### Calculated volume per atom and density of crystals of space group P-3m1 that contain antimony

For 6 crystals of space group P-3m1 that contain antimony we calculated the volume per atom and density with PBEsol in the unnamed plane-wave code, and the table collects those values. Unlike the other columns, the mean atomic mass needs no calculation. The formula gives it.

| crystal | volume per atom (Å³) | density (g/cm³) | mean atomic mass (u) |
|---|---|---|---|
| PtSb | 20.62 | 12.76 | 158.4 |
| Sb | 26.20 | 7.72 | 121.8 |
| GeSb4Te4 | 29.79 | 6.63 | 118.9 |
| GeSb4Te7 | 30.53 | 6.58 | 121.1 |
| Ge2Sb2Te5 | 28.95 | 6.54 | 114.1 |
| Mg3Sb2 | 25.75 | 4.08 | 63.3 |

Now compare mean atomic mass and density. Crystals with a higher mean atomic mass mostly have a higher density as well. This is a tendency, not a strict rule. Here is a case that breaks the rule. GeSb4Te7 has a mean atomic mass of 121.1 u, GeSb4Te4 one of 118.9 u. So the mean atomic mass is higher for GeSb4Te7. Its density is 6.58 g/cm³, though, and that is lower than 6.63 g/cm³ for GeSb4Te4. The density follows from two numbers: the mean atomic mass and the volume per atom. Divide the first by the second. If they are in u and Å³, the factor 1.6605 converts the result to g/cm³. Which crystal has the highest density? It is PtSb, at 12.76 g/cm³. The lowest belongs to Mg3Sb2, at 4.08 g/cm³.